### Mean nearest-neighbour distance and maximum atomic spin moment for sheets that contain chlorine

We calculated the mean nearest-neighbour distance and maximum atomic spin moment of 7 sheets that contain chlorine. The method was PBE, and the program was CP2K 2026.2. The results are in the table.

```
crystal    mean nearest-neighbour distance (Å)  max. spin moment of an atom (μB)
AlFeCl2O2                                2.079                               4.1
Fe2AsCl                                  2.456                               2.5
Fe2PCl                                   2.350                               2.5
CrCl3                                    2.358                               3.1
InFeCl2O2                                2.223                               4.2
ScFeCl2O2                                2.189                               4.1
Fe2SbCl                                  2.524                               2.6
```

Maximum atomic spin moment and mean nearest-neighbour distance tended to move in opposite directions. A larger maximum atomic spin moment usually came with a smaller mean nearest-neighbour distance. InFeCl2O2 went against this. Its maximum atomic spin moment was larger than that of AlFeCl2O2 (4.2 μB against 4.1 μB). Yet its mean nearest-neighbour distance was larger: 2.223 Å against 2.079 Å.